## Data set: minimum optical phonon frequency and volume per atom of crystals that contain carbon

The data set covers 16 crystals that contain carbon. For each of them the minimum optical phonon frequency and volume per atom were calculated in UPET with PET-OMAD-S, and the results are listed in the table.

```
crystal             min. optical phonon at Γ (cm⁻¹)  volume per atom (Å³)
Ti6AlInC2 (P4/mmm)                           130.02                  14.5
HfSiSnC (Pmm2)                                57.62                  17.9
YTaC2 (R-3m)                                 145.49                  12.8
ZrSiCN (P4/mmm)                             -263.16                  11.0
Na2Mg2SeC (Pmm2)                             -84.21                  21.7
Ti2VCN2 (P-3m1)                              165.26                   9.2
WMoSiC (Pmm2)                                104.70                  12.7
TaNbC2 (R3m)                                 101.88                  13.8
Lu4TeSeC2 (R3m)                              -29.94                  24.0
Ba2Ag2CS (P-6m2)                              58.58                  23.1
HfSi5C6 (R3)                                 132.13                  11.1
Ta2Nb2CN3 (I4/mmm)                          -152.26                  10.6
TaSiGeC (R3m)                                 12.87                  16.6
BaC8 (Fddd)                                 -214.61                  12.4
ZrAlWC (P-6m2)                                65.24                  14.7
TaWCO (P3m1)                                  73.18                  12.5
```

The minimum optical phonon frequency is highest for Ti2VCN2, with 165.26 cm⁻¹, and lowest for ZrSiCN, with -263.16 cm⁻¹. There is no evident connection between the minimum optical phonon frequency and the volume per atom of the crystals listed here. Splitting the table into the 3 crystals that contain nitrogen and all others gives mean minimum optical phonon frequencies of -83.39 cm⁻¹ and 42.53 cm⁻¹, respectively. The phonon frequencies are tabulated with imaginary values written as negative numbers, and a structure with such a value is not stable in this form.